Below are 11 point defects in crystals that contain silicon with their distance to the site's neighbours and substitution energy. All values were calculated with PBE using the unnamed plane-wave code.

```
crystal    crystal structure                      defect  mean distance to neighbours (Å)  substitution energy (eV)
PdPt5Si3                  C2  Co-doped, cell of 36 atoms                           2.6552                     0.471
NiSi                    Pnma  As-doped, cell of 32 atoms                           2.4861                     0.743
TiTaSi4                 F222  Nb-doped, cell of 36 atoms                           2.8712                     0.203
Ti7PtSi8                  Pm  Ga-doped, cell of 32 atoms                           2.6497                     0.324
TiCoNiSi6               P3m1  Ru-doped, cell of 36 atoms                           2.4078                     0.786
ZrHfSi2O8                I-4   N-doped, cell of 24 atoms                           1.7412                     4.933
SiGe3                   P2/m  As-doped, cell of 32 atoms                           2.5041                     0.393
Si3Se2O4                  C2  Ge-doped, cell of 27 atoms                           1.8096                     1.767
Zn2SiSnO6                 R3  Ag-doped, cell of 40 atoms                           2.1857                     3.574
W3MoSi8                 C2/m  Ga-doped, cell of 36 atoms                           2.6589                     0.578
Ni4Si3Ge                  R3  Fe-doped, cell of 32 atoms                           2.6047                    -0.443
```

As a tendency, a larger distance to the site's neighbours goes with a lower substitution energy. Compare Ga-doped W3MoSi8 with Fe-doped Ni4Si3Ge: the distance to the site's neighbours is 2.6589 Å against 2.6047 Å, so larger for Ga-doped W3MoSi8, while the substitution energy of Ga-doped W3MoSi8 is higher, 0.578 eV against -0.443 eV.